## How single layers compare in ionisation energy and band gap

Each of the 8 single layers in this table comes with its ionisation energy and band gap, as calculated with optB88-vdW in SIESTA. These calculations start from structures that had already been relaxed with another method, PBEsol.

| crystal | ionisation energy (eV) | band gap (eV) |
|---|---|---|
| ZrHfSe4 | 5.806 | 0.5 |
| ZrHfSe2S2 | 5.991 | 0.5 |
| PtSnS4 | 6.157 | 1.3 |
| ZrHfS4 | 6.511 | 1.1 |
| ZrSnS4 | 6.556 | 0.2 |
| CdGeBr4Cl2 | 7.132 | 1.8 |
| CdGeBr2Cl4 | 7.400 | 2.1 |
| CdGeCl6 | 7.780 | 2.6 |

The band gap generally follows the ionisation energy. Crystals with a higher ionisation energy mostly show a larger band gap, even if not all of them do. ZrSnS4 and PtSnS4 go against this trend. ZrSnS4 has the higher ionisation energy (6.556 eV against 6.157 eV), yet its band gap is smaller, at 0.2 eV against 1.3 eV.

CdGeCl6 has the largest band gap in the table, at 2.6 eV, and ZrSnS4 the smallest, at 0.2 eV. Averaged over the 3 crystals that contain cadmium, the band gap is 2.2 eV. Averaged over all the others, it is 0.7 eV.